For 9 crystals that contain tin, mean nearest-neighbour distance and minimum direct gap were computed at the r2SCAN+rVV10 level using the unnamed code and are summarized in the table. Mean atomic masses are derived from the formulae and do not result from the calculations.

```
crystal            mean atomic mass (u)  mean nearest-neighbour distance (Å)  minimum direct gap (eV)
SnSb2O6 (R3)                      50.91                                2.024                     2.53
SnPbO3 (Cmcm)                     74.78                                2.157                     2.60
MgGe2SnO5 (P3m1)                  40.92                                2.007                     0.60
BeCdSn2P4 (I-4)                   60.34                                2.326                     1.19
SnBiSbTe4 (C2/m)                 137.12                                3.075                     0.54
MgZnSn2O6 (R3)                    42.31                                2.028                     2.83
MgZn2Sn3O6 (P3m1)                 50.60                                2.051                     1.08
MgZnSn2O4 (P4mm)                  48.89                                2.050                     1.72
SnPbO2 (Cmc2_1)                   89.48                                2.142                     2.13
```

The mean nearest-neighbour distance of SnBiSbTe4, 3.075 Å, is the maximum of the set. The minimum, 2.007 Å, belongs to MgGe2SnO5. Crystals with a larger mean nearest-neighbour distance tend to have a higher mean atomic mass. For BeCdSn2P4 and SnPbO2 the trend does not hold: BeCdSn2P4 has the larger mean nearest-neighbour distance (2.326 Å, 2.142 Å for SnPbO2), and its mean atomic mass of 60.34 u is lower than the 89.48 u of SnPbO2.